**Films that contain selenium: calculated band gap and mean nearest-neighbour distance**

We calculated the band gap and mean nearest-neighbour distance of 9 films that contain selenium with r2SCAN as implemented in VASP 6.6.1, and the table that follows reports the values obtained.

```
crystal            crystal structure    film  band gap (eV)  mean nearest-neighbour distance (Å)
Al2GaInTe3Se(010)               Immm  14.6 Å          0.000                                 2.83
YSe(001)                   rock salt   8.5 Å          0.000                                 2.79
NiTeSe(11-20)                   P3m1   9.3 Å          0.000                                 2.37
RuSe2(001)                      Pa-3   6.0 Å          0.773                                 2.40
GaTlSe2(100)                  I4/mcm  15.9 Å          1.025                                 2.63
Pb2SeS(100)                   Pmn2_1   8.6 Å          1.417                                 2.80
Cd5SeS4(100)                    Imm2   8.3 Å          2.026                                 2.50
LiGaSe2(110)                   I-42d   4.2 Å          3.001                                 2.47
Mg2SeS(110)                   P4/mmm  10.6 Å          3.082                                 2.59
```

Sorting the crystals by mean nearest-neighbour distance does not bring their band gap into any recognizable order. If only the 3 crystals that contain sulfur are considered, the average band gap is 2.175 eV, whereas the other crystals give an average of 0.800 eV.